# Calculated longitudinal speed of sound and band gap of crystals that contain selenium

For 7 crystals that contain selenium, the longitudinal speed of sound and band gap were calculated with PBEsol+D3 using GPAW 26.7.0. The results are collected in the following table.

```
crystal	longitudinal speed of sound (km/s)	band gap (eV)
BeSe (wurtzite)	5.905	3.021
BeSe (zinc blende)	5.905	2.428
Mg3ZnSe4 (P-43m)	4.519	2.200
Ba4SeS3 (Pm-3m)	4.131	1.871
Zn3Te2Se (I-4m2)	3.997	1.149
Cd3Te2Se (I-4m2)	3.366	0.579
BeSe (rock salt)	6.250	0.000
```

BeSe (rock salt) shows the highest longitudinal speed of sound, 6.250 km/s, whereas Cd3Te2Se shows the lowest, 3.366 km/s. The table does not suggest any clear connection between the longitudinal speed of sound and the band gap. For the 3 entries that contain beryllium, the longitudinal speed of sound averages 6.020 km/s. The remaining entries average 4.003 km/s.